# Data brief: density of states near the Fermi level, degree of spin polarisation near the Fermi level and maximum atomic spin moment of crystals of space group I4/mmm

This brief covers 11 crystals of space group I4/mmm. Their density of states near the Fermi level, degree of spin polarisation near the Fermi level and maximum atomic spin moment were calculated with PBEsol, run in SIESTA 5.4.2. Before the calculations, the structures were relaxed using PBE.

```
crystal	DOS within 0.2 eV of the Fermi level (states/eV per atom)	degree of spin polarisation (%)	max. spin moment of an atom (μB)
Ca2CrO4	0.34	89.5	1.7
MgTi2O4	0.56	95.0	1.0
LaMnPb2	0.75	17.9	3.9
SrMnPb2	0.76	12.7	3.9
CaMnPb2	0.78	27.8	3.8
BaMnPb2	0.80	1.5	4.0
Fe2Pd3	1.00	73.5	3.3
Fe4Co3Ni	1.04	69.9	2.8
Co3Pd2Pt2	1.16	44.0	1.9
Mn3Fe2	1.18	48.2	2.2
Fe2Ni3Pt2	1.27	68.5	2.8
```

In this table the degree of spin polarisation near the Fermi level and the density of states near the Fermi level show no clear relation. Down one group of the periodic table, the density of states near the Fermi level follows no single direction: CaMnPb2 0.78 states/eV per atom, SrMnPb2 0.76 states/eV per atom, BaMnPb2 0.80 states/eV per atom.